**Computed effective electron mass and band gap of crystals that contain cadmium**

The table holds calculated effective electron mass and band gap. It covers 15 crystals that contain cadmium. The method is PBE, and the program is CP2K. The mean atomic mass follows directly from the formula of each crystal.

```
crystal,structure,electron mass (mₑ),mean atomic mass (u),band gap (eV)
V2CdO6,C2/m,3.73,34.5,2.474
Ti2ZnCdO6,R3,2.45,37.0,3.067
Cd2SnF6,Cmmm,0.63,50.8,2.216
RbCdGeAs2,P-1,0.34,84.1,0.712
Mg3ZnCdO5,Cm,0.26,33.1,1.504
CdSn4Te2S3,R3m,0.21,93.9,0.342
Mg2Zn5CdS8,R3m,0.18,46.5,1.669
Zn4CdS5,R3m,0.16,53.4,1.461
Zn5CdSe3S3,P3m1,0.12,64.4,1.104
Mg2Zn5CdSe8,R3m,0.10,70.0,0.926
Mg2CdHgTe4,Cm,0.09,109.0,0.929
Cd3TeSeS,Imm2,0.06,96.0,0.424
MgCd2HgSe4,Pmm2,0.06,95.7,0.416
Cd6Te4SeS,P3,0.05,108.0,0.321
Cd5Te4Se,R3m,0.05,115.1,0.333
```

- A higher mean atomic mass tends to go with a smaller effective electron mass.
- RbCdGeAs2 and Mg2Zn5CdS8 run against this tendency. The mean atomic mass of RbCdGeAs2 is higher, at 84.1 u against 46.5 u. Yet its effective electron mass is larger, at 0.34 mₑ against 0.18 mₑ.
- The 3 crystals that contain oxygen have a mean effective electron mass of 2.15 mₑ. The others have a mean of 0.17 mₑ.

With PBE, calculated band gaps typically fall short of measured ones.